Scope: 20 crystals of four elements. Quantities: longitudinal speed of sound, elastic constant C12 and Poisson's ratio. Method: PET-OMat-S, run in UPET.

```
crystal	longitudinal speed of sound (km/s)	C12 (GPa)	Poisson's ratio
CuGeTeSe (P4/mmm)	3.91	77.0	0.315
NdFeCuSi3 (P-6m2)	5.76	88.7	0.282
Ta2Nb2VN5 (P-6m2)	7.60	180.3	0.232
ZnBe3Se2S2 (R3m)	6.08	41.3	0.232
YHf3Mn3Ge6 (P6mm)	4.47	35.1	0.267
Ta2NbMoP4 (P3m1)	6.34	114.8	0.237
Sr2MnCrO6 (P4/mmm)	6.82	98.0	0.254
NbGaRhRu (P4mm)	5.24	161.2	0.374
Al4NiPtRu2 (R-3m)	5.88	126.5	0.298
Zr2Nb2WC5 (R-3m)	7.47	150.5	0.244
HfTaSiC (R3m)	4.57	122.3	0.389
MnFe2Ni5Pd4 (P4mm)	4.90	80.5	0.234
MgCu2SiSe4 (I-42m)	4.52	52.9	0.322
InCd2CuS4 (I-42m)	4.33	49.0	0.337
Ti6FeTeS (P-6)	5.87	103.3	0.315
K2ZrWO6 (P4/mmm)	7.08	66.0	0.232
TiNbCr2N2 (P4mm)	8.09	183.0	0.264
Zr3CrMo4N8 (P3m1)	7.57	135.5	0.271
BeCd2Te2Se (I-4m2)	3.62	20.7	0.306
HfNbSiC (R3m)	5.13	108.9	0.375
```

Crystals with a higher elastic constant C12 mostly have a higher longitudinal speed of sound as well. The tendency does not hold for HfTaSiC and K2ZrWO6. Although HfTaSiC has the higher elastic constant C12, 122.3 GPa against 66.0 GPa, its longitudinal speed of sound of 4.57 km/s is lower than the 7.08 km/s of K2ZrWO6. Another deviation occurs between NbGaRhRu and Sr2MnCrO6. The elastic constant C12 is higher for NbGaRhRu (161.2 GPa) than for Sr2MnCrO6 (98.0 GPa), whereas the longitudinal speed of sound is lower for NbGaRhRu (5.24 km/s) than for Sr2MnCrO6 (6.82 km/s). For the 3 crystals that contain nitrogen, the mean elastic constant C12 is 166.3 GPa, compared with 88.0 GPa for the others.